Here we give calculated maximum gap near the Fermi level and substitution energy for 15 point defects in crystals that contain lanthanum. All values come from PBE runs in VASP.

| crystal | crystal structure | defect | max. gap near the Fermi level (eV) | substitution energy (eV) |
|---|---|---|---|---|
| LaY4N5 | R-3m | Se-doped, cell of 30 atoms | 0.27 | 0.505 |
| LaZnPO | P4/nmm | Bi-doped, −2.4% biaxial strain in the (001) plane, cell of 32 atoms | 0.35 | 3.954 |
| Sr2LaFeO6 | R-3 | Na-doped, cell of 30 atoms | 0.59 | 4.086 |
| NaLaSeO | R3m | Cl-doped, cell of 52 atoms | 1.96 | 0.203 |
| LaHf2AgO6 | Pmn2_1 | N-doped, cell of 40 atoms | 2.01 | 4.909 |
| LaTaO4 | Cmc2_1 | N-doped, cell of 24 atoms | 2.09 | 5.623 |
| LaCl3 | P6_3/m | S-doped, cell of 24 atoms | 2.35 | 2.782 |
| LaTi2TaO8 | I-4m2 | Ga-doped, cell of 36 atoms | 2.73 | 5.780 |
| La2Ti2O7 | Fd-3m | Ce-doped, cell of 44 atoms | 2.76 | 0.320 |
| LaGaO3 | R-3c | Si-doped, cell of 30 atoms | 2.91 | -0.100 |
| La2O3 | Ia-3 | Sc-doped, cell of 40 atoms | 3.37 | 0.543 |
| La2Zr2O7 | Fd-3m | Cl-doped, cell of 44 atoms | 3.49 | 6.295 |
| BaLaGaO4 | P2_12_12_1 | Al-doped, cell of 28 atoms | 4.02 | -2.821 |
| La2Hf2O7 | Fd-3m | N-doped, cell of 44 atoms | 4.10 | 6.005 |
| LaYAl2O6 | R32 | Lu-doped, cell of 40 atoms | 4.63 | 0.113 |

Here the substitution energy does not follow the maximum gap near the Fermi level in any obvious way. With almost equal maximum gaps near the Fermi level, 4.02 eV for Al-doped BaLaGaO4 and 4.10 eV for N-doped La2Hf2O7, the two still differ clearly in substitution energy: -2.821 eV against 6.005 eV. The largest maximum gap near the Fermi level in the table belongs to Lu-doped LaYAl2O6 (4.63 eV), the smallest to Se-doped LaY4N5 (0.27 eV). For the defect energies, atoms are exchanged with the pure elements, and every defect is neutral.